# Table of density, formation energy and mean nearest-neighbour distance for crystals that contain cadmium

This entry gives density, formation energy and mean nearest-neighbour distance for 12 crystals that contain cadmium. The values come from PBEsol calculations in VASP 6.6.1. Mean atomic mass does not depend on the calculations. The formula fixes it.

```
crystal               density (g/cm³)  formation energy (eV/atom)  mean nearest-neighbour distance (Å)  mean atomic mass (u)
SrCdFeBi (I4/mmm)                7.48                      −0.051                               2.9335                116.21
La2CdPd4Pb (P-3m1)               9.87                      −0.675                               2.8502                127.89
ZnCd2Hg3Te6 (P3m1)               6.88                      −0.253                               2.7697                138.13
Mn2AlInCd2Cu2 (P4mm)             8.21                       0.081                               2.6909                 75.45
Cd3AsP (Cmme)                    6.05                       0.140                               2.6727                 88.63
MnCd3As2I2 (P3m1)                5.17                      −0.129                               2.6114                 99.48
ZnCdO2 (Pmmn)                    7.63                      −1.191                               2.1560                 52.45
Cd5SnO6 (P31m)                   6.52                      −1.075                               2.1456                 64.73
ZnCd2SnO4 (P3m1)                 6.26                      −1.068                               2.1213                 59.11
ZnCd5O6 (P31m)                   6.48                      −1.096                               2.0990                 60.29
Ga2CdO4 (spinel)                 6.51                      −1.740                               2.0336                 45.12
Cd2GePbO6 (R3)                   8.21                      −1.229                               2.0033                 60.06
```

A larger mean nearest-neighbour distance mostly goes with a higher formation energy in this table. An example that breaks the trend is La2CdPd4Pb, whose mean nearest-neighbour distance of 2.8502 Å is larger than the 2.6727 Å of Cd3AsP, but whose formation energy of −0.675 eV/atom is lower than the 0.140 eV/atom of Cd3AsP.

Mean formation energy: −1.233 eV/atom for the 6 crystals that contain oxygen, −0.148 eV/atom for the rest. For formation energy, the top value is 0.140 eV/atom, for Cd3AsP. The bottom value is −1.740 eV/atom, for Ga2CdO4.